# Worked example: volume per atom, lattice parameter c and band gap of crystals of space group I-4 that contain sulfur

The table below lists the volume per atom, lattice parameter c and band gap of 7 crystals of space group I-4 that contain sulfur, all calculated with AM05 in SIESTA 5.4.2.

| crystal | volume per atom (Å³) | c (Å) | band gap (eV) |
|---|---|---|---|
| ZrHfTiSiS8 | 18.73 | 12.7613 | 0.5 |
| Cu2ZnSnS4 | 19.89 | 10.8511 | 0.3 |
| AlGaAu2S4 | 21.03 | 10.6335 | 0.5 |
| AlGaAg2S4 | 21.21 | 10.4560 | 1.6 |
| Ga2CdS4 | 22.67 | 10.3017 | 2.3 |
| In2CuAgS4 | 22.83 | 11.4080 | 0.3 |
| Na2AlGaS4 | 22.94 | 9.0478 | 3.2 |

The band gap and the lattice parameter c tend to move in opposite directions in this table, although not without exception. Not every pair follows this. The lattice parameter c of ZrHfTiSiS8 (12.7613 Å) is larger than that of Cu2ZnSnS4 (10.8511 Å), even though ZrHfTiSiS8 has a larger band gap, 0.5 eV against 0.3 eV.